# Point defects in crystals that contain aluminium: substitution energy and distance to the site's neighbours

Below are calculated substitution energy and distance to the site's neighbours for 11 point defects in crystals that contain aluminium. Method: r2SCAN+D4, program: unnamed code.

| crystal | crystal structure | defect | substitution energy (eV) | mean distance to neighbours (Å) |
|---|---|---|---|---|
| Al2CuAgTe4 | I-4 | S-doped, cell of 32 atoms | -0.82 | 2.384 |
| AlInP2 | P-4m2 | Ga-doped, cell of 32 atoms | 0.50 | 2.382 |
| LiAl | Fd-3m | Ag-doped, cell of 32 atoms | 0.52 | 2.726 |
| Al4SbAs2P | P-42m | Se-doped, cell of 64 atoms | 0.52 | 2.571 |
| AlGaBAs3 | P3m1 | In-doped, cell of 54 atoms | 0.73 | 2.532 |
| AlGaInP3 | P3m1 | Cd-doped, +1% biaxial strain in the (0001) plane, cell of 24 atoms | 1.16 | 2.520 |
| BaAl2Se2S2 | Cccm | P-doped, cell of 28 atoms | 3.13 | 2.351 |
| AlGa3In2N6 | P3m1 | C-doped, cell of 36 atoms | 3.94 | 1.979 |
| ZnAl2O4 | spinel | Se-doped, cell of 28 atoms | 6.61 | 2.309 |
| LaAlO3 | R-3c | Zn-doped, cell of 70 atoms | 6.74 | 1.997 |
| AlAgO2 | R-3m | Hg-doped, cell of 28 atoms | 9.84 | 2.224 |

As a rule, though with exceptions, the substitution energy is lower where the distance to the site's neighbours is larger. Compare In-doped AlGaBAs3 and Ga-doped AlInP2: In-doped AlGaBAs3 has a distance to the site's neighbours of 2.532 Å and Ga-doped AlInP2 one of 2.382 Å, so In-doped AlGaBAs3 has the larger distance to the site's neighbours. Its substitution energy is higher, though: 0.73 eV for In-doped AlGaBAs3, 0.50 eV for Ga-doped AlInP2. Of all the crystals here, S-doped Al2CuAgTe4 has the lowest substitution energy, -0.82 eV, and Hg-doped AlAgO2 the highest, 9.84 eV.